Calculations with optB88-vdW in CP2K supplied the minimum direct gaps shown below for 10 crystals that contain selenium. The calculations start from structures relaxed beforehand with PBE+D3(BJ). The mean atomic mass requires no calculation beyond the formula itself.

```
crystal            minimum direct gap (eV)  mean atomic mass (u)
BiSb3Te3Se3 (R3m)                    0.266                   119
GaSe (R3m)                           0.676                    74
GaSe (P6_3mc)                        0.706                    74
MoSeS (P-6m2)                        0.858                    69
ZrPtSe2S2 (P3m1)                     0.937                    85
WSeS (P-6m2)                         0.959                    98
Zr2SeS3 (P3m1)                       0.981                    60
WMoSe2S2 (P3m1)                      1.007                    84
W3MoSe8 (Pmm2)                       1.069                   107
Mo2SeS3 (Pmn2_1)                     1.210                    61
```

Within this set, knowing the mean atomic mass of a crystal says little about its minimum direct gap. Splitting the table gives a mean minimum direct gap of 0.992 eV for the 6 crystals that contain sulfur and of 0.679 eV for all others. Of the crystals listed, Mo2SeS3 has the largest minimum direct gap, at 1.210 eV, and BiSb3Te3Se3 the smallest, at 0.266 eV.